Here are 8 crystals that contain iodine with their volume per atom, density and shear modulus. The values were calculated with MACE-MPA-0, using MACE. I should add that the mean atomic mass was not calculated in the runs. You get it from the formula alone.

| crystal | volume per atom (Å³) | mean atomic mass (u) | density (g/cm³) | shear modulus (GPa) |
|---|---|---|---|---|
| Li12I2BrCl9 (C2/m) | 19.26 | 31 | 2.6 | 14.8 |
| Na12I2BrClO4 (I4/mmm) | 20.88 | 35 | 2.8 | 23.6 |
| Sc2BiIO4 (P4/mmm) | 19.24 | 61 | 5.3 | 28.5 |
| CuRh2P2I2 (F-43m) | 22.09 | 84 | 6.3 | 8.7 |
| In2ICl (P4/mmm) | 39.62 | 98 | 4.1 | 5.8 |
| CsNaI2 (P-3m1) | 46.23 | 102 | 3.7 | 5.2 |
| Cs2IBr (P4/mmm) | 46.36 | 118 | 4.2 | 5.4 |
| Cs2PtI6 (Fm-3m) | 45.97 | 136 | 4.9 | 3.7 |

- As a rough guide, the crystals whose shear modulus is higher are mostly the ones whose mean atomic mass is lower.
- An example that does not fit is Sc2BiIO4, whose shear modulus of 28.5 GPa is higher than the 14.8 GPa of Li12I2BrCl9, while its mean atomic mass, at 61 u, is higher than the 31 u of Li12I2BrCl9.
- Averaged over the 3 crystals that contain caesium, the shear modulus is 4.8 GPa. For the remaining crystals the mean is 16.3 GPa.